Using VASP with r2SCAN, the minimum direct gaps were calculated for 8 crystals that contain magnesium, and the results are collected in the table below. Before these calculations, the crystal structures were relaxed with PBEsol, which is another method. It should be said that the mean atomic mass is taken from the formula and not from the calculations.

```json
[
  {"crystal": "MgSiO3 (R32)", "mean atomic mass (u)": 20.08, "minimum direct gap (eV)": 6.196},
  {"crystal": "MgF2 (P6_3/mmc)", "mean atomic mass (u)": 20.77, "minimum direct gap (eV)": 6.543},
  {"crystal": "Mg2ZnO3 (Immm)", "mean atomic mass (u)": 27.00, "minimum direct gap (eV)": 4.354},
  {"crystal": "MgHfTiO5 (C2/m)", "mean atomic mass (u)": 41.33, "minimum direct gap (eV)": 3.363},
  {"crystal": "MgZnSn2O6 (Cm)", "mean atomic mass (u)": 42.31, "minimum direct gap (eV)": 2.223},
  {"crystal": "MgZnPI (P3m1)", "mean atomic mass (u)": 61.89, "minimum direct gap (eV)": 1.302},
  {"crystal": "Mg7HgTe2Se6 (Amm2)", "mean atomic mass (u)": 68.73, "minimum direct gap (eV)": 1.955},
  {"crystal": "MgHg3Se2S2 (Amm2)", "mean atomic mass (u)": 106.02, "minimum direct gap (eV)": 0.258}
]
```

When the crystals are compared, those with a larger minimum direct gap usually show a lower mean atomic mass, though there may be exceptions. MgF2 and MgSiO3 go against this tendency. MgF2 has the larger minimum direct gap of the two (6.543 eV against 6.196 eV), but its mean atomic mass (20.77 u) is higher than that of MgSiO3 (20.08 u). Among these crystals, the minimum direct gap is largest for MgF2 (6.543 eV) and smallest for MgHg3Se2S2 (0.258 eV).